## Crystals of space group R-3: band gap and maximum zone-centre phonon frequency without LO shift

Calculations with PBEsol in the unnamed plane-wave code gave the band gap and maximum zone-centre phonon frequency without LO shift of 13 crystals of space group R-3. The table shows the results.

| crystal | band gap (eV) | max. phonon at Γ, no LO shift (cm⁻¹) |
|---|---|---|
| MgSnSe3 | 0.15 | 251 |
| PdSnCl6 | 0.00 | 260 |
| La2O3 | 3.54 | 537 |
| HfZnO3 | 3.89 | 655 |
| Ba2BiSbO6 | 1.85 | 656 |
| Ca2ScBiO6 | 2.34 | 671 |
| TiZnO3 | 3.07 | 688 |
| Sr2ScBiO6 | 2.21 | 695 |
| Al2O3 | 5.81 | 725 |
| TeSO6 | 1.38 | 772 |
| Ba2LaTaO6 | 3.69 | 773 |
| Li2TaNbO6 | 2.85 | 888 |
| PdSnH6 | 0.00 | 1741 |

The maximum zone-centre phonon frequency without LO shift ranges from 251 cm⁻¹ for MgSnSe3 to 1741 cm⁻¹ for PdSnH6. The maximum zone-centre phonon frequency without LO shift and the band gap show no clear relation in this table.

Whether every crystal here can be made is not shown by these calculations. Some have only been described on paper.